Comparing effective electron mass and minimum direct gap among crystals that contain niobium

The table below lists the calculated effective electron mass and minimum direct gap of 8 crystals that contain niobium, obtained with TPSS in VASP 6.6.1. The geometries were taken from an earlier relaxation carried out with PBEsol. The mean atomic mass in the table requires no calculation, since it follows from the formula.

| crystal | electron mass (mₑ) | minimum direct gap (eV) | mean atomic mass (u) |
|---|---|---|---|
| Nb2Pd3Se8 (Pbam) | 0.490 | 0.60 | 87.45 |
| TaNbAg2O6 (R3) | 0.595 | 1.76 | 58.56 |
| Li2NbBiO6 (R-3) | 0.675 | 1.88 | 41.18 |
| Nb2Cd2O7 (Fd-3m) | 0.326 | 2.46 | 47.51 |
| Na2TaNbO6 (R3) | 0.615 | 2.74 | 41.58 |
| Li2TaNbO6 (R-3) | 0.620 | 3.12 | 38.37 |
| Lu2TaNbO8 (P2) | 4.232 | 3.74 | 62.65 |
| Sc2TaNbO8 (P2) | 1.971 | 3.80 | 40.98 |

Looking down the table, the crystals with a larger minimum direct gap mostly show a larger effective electron mass as well. Nb2Cd2O7 does not fit this tendency: its minimum direct gap is larger than that of TaNbAg2O6 (2.46 eV against 1.76 eV), yet its effective electron mass is smaller (0.326 mₑ against 0.595 mₑ). The minimum direct gap spans from 0.60 eV for Nb2Pd3Se8 up to 3.80 eV for Sc2TaNbO8.